The table below lists the basal-plane product of resistivity and mean free path and mean nearest-neighbour distance of 13 crystals that contain silver. All values were calculated with PBEsol in VASP 6.6.1.

\begin{tabular}{lrrr}
\hline
crystal & structure & basal-plane product of resistivity and mean free path (×10⁻¹⁶ Ω m²) & mean nearest-neighbour distance (Å) \\
\hline
SrAg2Ge2 & I4/mmm & 17.73 & 2.7112 \\
TiAl2Ag & P4/mmm & 17.37 & 2.7816 \\
Cu2AgIr & I-4m2 & 14.29 & 2.6261 \\
Ag2PdH2 & I4/mmm & 12.06 & 1.8483 \\
Zr3Ag & I4/mmm & 11.71 & 3.0159 \\
TiAgS2 & P-3m1 & 10.58 & 2.5122 \\
CuAgSn & R-3m & 10.36 & 2.5794 \\
Al2NiAg & R3m & 9.88 & 2.5614 \\
Cu2AgAuSn2 & I4mm & 9.44 & 2.6696 \\
NiAgSn2 & P-3m1 & 9.33 & 2.6208 \\
Cu2Ag & P4/nmm & 8.71 & 2.4801 \\
InCu2Ag & P-3m1 & 7.90 & 2.6834 \\
AgSn & P-3m1 & 7.42 & 2.9015 \\
\hline
\end{tabular}

Among these crystals, SrAg2Ge2 reaches the largest basal-plane product of resistivity and mean free path. The crystal with the smallest basal-plane product of resistivity and mean free path is AgSn. Within this set, knowing the basal-plane product of resistivity and mean free path of a crystal says little about its mean nearest-neighbour distance.